### Defect formation energy and outward shift of the neighbours of point defects in crystals that contain indium

Here you will find 17 point defects in crystals that contain indium, each with its defect formation energy and outward shift of the neighbours. None of these values are measured. They come from PET-OMat-S+D3(BJ) calculations run in UPET.

| crystal | crystal structure | defect | defect formation energy (eV) | mean outward shift of neighbours (Å) |
|---|---|---|---|---|
| Ga3InSe3S | P3m1 | Ga-on-In antisite, cell of 32 atoms | -0.314 | -0.14 |
| Al2In4SbAs5 | Cm | In-on-Al antisite (next to 4 As), cell of 36 atoms | 0.425 | 0.15 |
| Ga4In2As3P3 | Cm | As-on-In antisite (next to 2 As and 2 P), cell of 24 atoms | 1.488 | -0.02 |
| GaInSb2 | P-4m2 | Sb vacancy (next to 4 In), cell of 23 atoms | 1.700 | -0.30 |
| Ga2In2TeSe3 | P3m1 | Se vacancy (site 2 of 3), −3% biaxial strain in the (0001) plane, cell of 31 atoms | 1.836 | -0.29 |
| GaIn3Se4 | P3m1 | Ga vacancy (site 2 of 2), cell of 47 atoms | 1.915 | -0.57 |
| GaIn3N4 | P3m1 | N vacancy (site 3 of 4), cell of 31 atoms | 2.039 | 0.02 |
| AlInBiSb | R3m | Sb vacancy, cell of 27 atoms | 2.101 | -0.43 |
| AlGaIn4Sb6 | Pm | In vacancy (site 4 of 4), cell of 23 atoms | 2.131 | -0.35 |
| GaInP2 | P3m1 | In-on-P antisite (next to 3 Ga and 1 In), cell of 36 atoms | 2.489 | 0.18 |
| InS | P-6m2 | In vacancy (site 2 of 2), +3% biaxial strain in the (0001) plane, cell of 31 atoms | 2.813 | 0.13 |
| AlIn4As3P2 | R3m | Al-on-P antisite (next to 1 Al and 3 In), cell of 30 atoms | 2.906 | 0.11 |
| InAs | zinc blende | In vacancy, cell of 31 atoms | 3.045 | -0.45 |
| Al2GaInN4 | Pm | N vacancy (site 3 of 4), cell of 31 atoms | 3.226 | 0.00 |
| In2AsP | P3m1 | In vacancy (next to 1 As and 3 P), cell of 35 atoms | 3.658 | -0.33 |
| Sc3InN4 | Pm-3m | N vacancy (next to 6 Sc), cell of 31 atoms | 4.290 | 0.07 |
| Sc2GaInO6 | R3 | In vacancy, cell of 39 atoms | 7.694 | 0.19 |

Within this set, there is no clear link between defect formation energy and outward shift of the neighbours. The 3 crystals that contain selenium have a mean outward shift of the neighbours of -0.33 Å. The others have a mean of -0.07 Å.

Defect energies in this set are for neutral defects, with atoms exchanged with the pure elements.